### Overview of maximum gap near the Fermi level and maximum atomic spin moment for point defects in crystals that contain tin

You'll find 10 point defects in crystals that contain tin listed below together with their maximum gap near the Fermi level and maximum atomic spin moment, each calculated with PBE using GPAW.

| crystal | crystal structure | defect | max. gap near the Fermi level (eV) | max. spin moment of an atom (μB) |
|---|---|---|---|---|
| SnSe2O6 | Pa-3 | Al-doped, cell of 36 atoms | 2.931 | 0.05 |
| SnO2 | – | 14.3% In, sheet | 2.595 | 0.08 |
| Mg4Si3SnN8 | C2 | Mg vacancy (site 3 of 3), cell of 31 atoms | 1.902 | 0.16 |
| MgCdSn2O6 | R3 | Mg-on-Sn antisite (site 1 of 2), cell of 40 atoms | 1.580 | 0.13 |
| ZrGeSn2O8 | I-4 | Sn vacancy (4-fold site), cell of 23 atoms | 1.527 | 0.41 |
| GeSnSe4 | I-4 | Ga-doped, cell of 30 atoms | 1.343 | 0.05 |
| ZnAl6SnN8 | Pm | O-doped, cell of 32 atoms | 1.039 | 0.18 |
| GeSn3O8 | Pmm2 | Sn vacancy (site 1 of 6), cell of 23 atoms | 0.664 | 0.42 |
| GeSnO4 | Cmmm | Cr-doped, cell of 24 atoms | 0.414 | 1.90 |
| ZnSnN2 | R3m | Zn vacancy, cell of 27 atoms | 0.202 | 0.17 |

If you compare two crystals, the one with the larger maximum atomic spin moment usually has the smaller maximum gap near the Fermi level. The trend breaks down for the Mg vacancy in Mg4Si3SnN8 and Ga-doped GeSnSe4. Although the Mg vacancy in Mg4Si3SnN8 has the larger maximum atomic spin moment of the two (0.16 μB and 0.05 μB), its maximum gap near the Fermi level is larger than that of Ga-doped GeSnSe4 (1.902 eV and 1.343 eV). The same happens with the Sn vacancy in ZrGeSn2O8 and the Zn vacancy in ZnSnN2. The Sn vacancy in ZrGeSn2O8 has the larger maximum atomic spin moment, at 0.41 μB compared with 0.17 μB, and yet its maximum gap near the Fermi level is larger, at 1.527 eV compared with 0.202 eV for the Zn vacancy in ZnSnN2. Al-doped SnSe2O6 has the largest maximum gap near the Fermi level in the table, at 2.931 eV, and the Zn vacancy in ZnSnN2 the smallest, at 0.202 eV.